Table of films that contain palladium: surface energy and mean nearest-neighbour distance

The table lists the surface energy and mean nearest-neighbour distance of 16 films that contain palladium. All values were calculated with EAM in LAMMPS.

| crystal | crystal structure | film | surface energy (J/m²) | mean nearest-neighbour distance (Å) |
|---|---|---|---|---|
| Ta8Pd(100) | I4/mmm | 14.4 Å | 2.54 | 2.802 |
| Pd2Pt(0001) | P-3m1 | 20.2 Å | 1.23 | 2.738 |
| AuPd(110) | CsCl type | 11.4 Å | 1.24 | 2.699 |
| Pd3Pt2(100) | C2/m | 12.1 Å | 1.99 | 2.682 |
| PdPt(100) | C2/m | 4.6 Å | 1.92 | 2.631 |
| FePd(11-20) | R-3m | 9.5 Å | 1.81 | 2.587 |
| Fe3Pd(111) | Cu3Au type | 8.6 Å | 1.44 | 2.574 |
| Fe3Pd2Pt(110) | P4/mmm | 3.8 Å | 2.06 | 2.554 |
| FeNi2Pd2Pt(100) | C2 | 6.5 Å | 1.76 | 2.551 |
| NiPd(11-20) | R-3m | 6.6 Å | 1.77 | 2.543 |
| Cu3Pd2(10-11) | R-3m | 7.0 Å | 1.69 | 2.536 |
| Co4Pd(010) | Immm | 7.1 Å | 1.98 | 2.508 |
| Ni5Pd(100) | C2/m | 18.6 Å | 1.72 | 2.504 |
| Ni2Pd(10-10) | CdI2 type | 9.1 Å | 1.68 | 2.487 |
| Ni4Pd(100) | C2/m | 10.8 Å | 1.81 | 2.473 |
| Fe2CoPd(110) | P4/mmm | 5.7 Å | 1.74 | 2.472 |

The mean nearest-neighbour distance and the surface energy are not related in any clear way here. The mean nearest-neighbour distance ranges from 2.472 Å for Fe2CoPd(110) to 2.802 Å for Ta8Pd(100).